**Computed values of band gap and electronic permittivity for crystals that contain calcium**

The table below lists the band gap and electronic permittivity of 7 crystals that contain calcium, as I calculated them with EV93 in VASP. The structures used here were relaxed beforehand with r2SCAN. Unlike the other columns, the mean atomic mass comes from the formula, not from the calculations.

```
crystal               band gap (eV)  electronic relative permittivity  mean atomic mass (u)
Ba2SrCaNb2O9 (P-3m1)           3.16                              4.34                  48.8
SrCa3Nb2O9 (P-3m1)             3.33                              3.84                  35.8
BaSrCa2Nb2O9 (P-3m1)           3.39                              3.82                  42.3
CaLa2SiO6 (R-3)                4.08                              4.59                  44.2
Ca3Ta2O8 (R-3m)                4.85                              3.46                  46.9
Ca4Cl5F3 (Pm)                  5.37                              2.83                  32.9
CaF2 (Pnma)                    8.36                              2.35                  26.0
```

I find that a larger band gap usually goes with a lower electronic permittivity here. I note CaLa2SiO6 and SrCa3Nb2O9 as one departure from the rule. The band gap of CaLa2SiO6 (4.08 eV) is larger than that of SrCa3Nb2O9 (3.33 eV), and still its electronic permittivity, 4.59, is higher than 3.84.